**Crystals that contain gadolinium: formation energy, volume per atom and net spin moment per atom**

Calculated with PBE+U in VASP 6.6.1: formation energy, volume per atom and net spin moment per atom for 9 crystals that contain gadolinium. Mean atomic mass is taken from the formula alone.

| crystal | structure | mean atomic mass (u) | formation energy (eV/atom) | volume per atom (Å³) | net moment per atom (μB) |
|---|---|---|---|---|---|
| GdReB4 | Pbam | 64 | −0.539 | 10.59 | 1.2 |
| Gd2Si3N4O3 | P-42_1m | 42 | −2.356 | 12.33 | 1.2 |
| Na3Gd3ZnSb4 | Cmc2_1 | 99 | −0.648 | 28.59 | 0.7 |
| GdMg8Ni4 | I4/mmm | 45 | −0.136 | 17.68 | 0.6 |
| GdMg9Pb4 | I4/mcm | 86 | 0.008 | 26.28 | 0.6 |
| GdCu8As2P3 | Pmmn | 65 | −0.190 | 15.23 | 0.5 |
| EuGd2Pd9As6 | C2/m | 104 | −0.769 | 18.58 | 0.4 |
| Gd2Ru4Ge5 | Cmcm | 98 | −0.402 | 19.36 | 0.0 |
| GdIO | Fddd | 100 | −2.538 | 23.71 | 0.0 |

For Na3Gd3ZnSb4 and Gd2Ru4Ge5, mean atomic mass nearly matches (99 u vs 98 u), but net spin moment per atom does not (0.7 μB vs 0.0 μB). Net spin moment per atom tends to be smaller where mean atomic mass is higher. One exception: the mean atomic mass of Na3Gd3ZnSb4 is higher than that of GdCu8As2P3, 99 u against 65 u, yet its net spin moment per atom, 0.7 μB, is larger than 0.5 μB. These results do not tell whether every crystal here can be made, and some exist only on paper.